# Calculated values of density of states near the Fermi level and maximum shift of a host atom across point defects in crystals that contain silicon

The table below lists the density of states near the Fermi level and maximum shift of a host atom of 8 point defects in crystals that contain silicon, calculated with PBEsol in VASP.

| crystal | crystal structure | defect | DOS within 0.4 eV of the Fermi level (states/eV per atom) | max. shift of a host atom (Å) |
|---|---|---|---|---|
| WSi4C5 | R3m | W interstitial, cell of 41 atoms | 0.2 | 0.3 |
| CoNiSi4 | Pmmn | Co vacancy, cell of 23 atoms | 0.2 | 0.1 |
| Pd5PtSi3 | Amm2 | Si-on-Pd antisite (site 2 of 3), cell of 27 atoms | 0.2 | 0.2 |
| Co2NiSi6 | P-3m1 | O interstitial, cell of 37 atoms | 0.2 | 0.4 |
| TiNbSi4 | Amm2 | Nb vacancy, cell of 29 atoms | 0.3 | 0.2 |
| BaIn2SiGe | I4mm | Ge vacancy, cell of 24 atoms | 0.4 | 0.2 |
| PtRuRe2Si2 | Pmn2_1 | H interstitial, cell of 25 atoms | 0.5 | 0.1 |
| Cr3Si | Pm-3n | Si-on-Cr antisite, cell of 32 atoms | 0.7 | 0.0 |

The largest maximum shift of a host atom in the table belongs to the O interstitial in Co2NiSi6, at 0.4 Å, and the smallest to the Si-on-Cr antisite in Cr3Si, at 0.0 Å. On the whole, the density of states near the Fermi level tends to fall as the maximum shift of a host atom rises. For the Nb vacancy in TiNbSi4 and the Co vacancy in CoNiSi4 the pattern is reversed: the Nb vacancy in TiNbSi4 has the larger maximum shift of a host atom (0.2 Å vs 0.1 Å) but the higher density of states near the Fermi level (0.3 states/eV per atom vs 0.2 states/eV per atom).